Using PBEsol within the unnamed code, we calculated the electron–phonon coupling constant, Drude plasma energy, electron mean free path at 300 K and lattice parameter a of 6 crystals of the CdI2 type that contain carbon. The results are collected in the table.

\begin{tabular}{lrrrr}
\hline
crystal & electron–phonon coupling λ & Drude plasma energy (eV) & electron mean free path at 300 K (nm) & a (Å) \\
\hline
V2C & 0.16 & 2.48 & 9 & 2.8594 \\
Ti2C & 0.25 & 3.37 & 7 & 3.0324 \\
Ta2C & 0.18 & 3.59 & 18 & 3.0952 \\
Nb2C & 0.40 & 3.19 & 7 & 3.1101 \\
Hf2C & 0.29 & 3.83 & 7 & 3.2501 \\
Zr2C & 0.23 & 3.22 & 8 & 3.2934 \\
\hline
\end{tabular}

Of all entries, Nb2C shows the largest electron–phonon coupling constant, 0.40, whereas the electron–phonon coupling constant of V2C, 0.16, is the smallest. The data indicate an inverse tendency: where the electron mean free path at 300 K is longer, the electron–phonon coupling constant is mostly smaller.

One departure from the trend concerns Ta2C and V2C: the electron mean free path at 300 K of Ta2C is longer (18 nm versus 9 nm), yet its electron–phonon coupling constant (0.18) is larger than that of V2C (0.16). In the series V2C 0.16, Nb2C 0.40, Ta2C 0.18, where a single element is replaced by the next member of its group, the electron–phonon coupling constant does not change monotonically.